**Calculated lattice parameter c, formation energy and volume per atom of crystals of the NiAs type that contain sulfur**

The following table summarises the lattice parameter c, formation energy and volume per atom obtained so far for 10 crystals of the NiAs type that contain sulfur. Every value comes from a calculation with PET-OMat-S, run in UPET.

```
crystal,c (Å),formation energy (eV/atom),volume per atom (Å³)
FeS,5.1338,-0.252,12.2
CoS,5.1828,-0.303,12.5
NiS,5.1807,-0.282,13.3
VS,6.1036,-0.878,13.3
TiS,6.5518,-1.454,14.8
ZnS,5.9066,-0.477,16.9
ZrS,7.2368,-1.609,17.7
CdS,6.4758,-0.469,21.2
YS,6.8770,-1.914,21.7
InS,7.0957,-0.348,23.5
```

The volume per atom ranges from 12.2 Å³ for FeS up to 23.5 Å³ for InS. As the volume per atom becomes larger, the lattice parameter c generally becomes larger as well, though a few crystals may depart from this pattern. The comparison between YS and ZrS runs the other way. Although the volume per atom of YS is larger, at 21.7 Å³ against 17.7 Å³, its lattice parameter c is smaller, at 6.8770 Å against 7.2368 Å.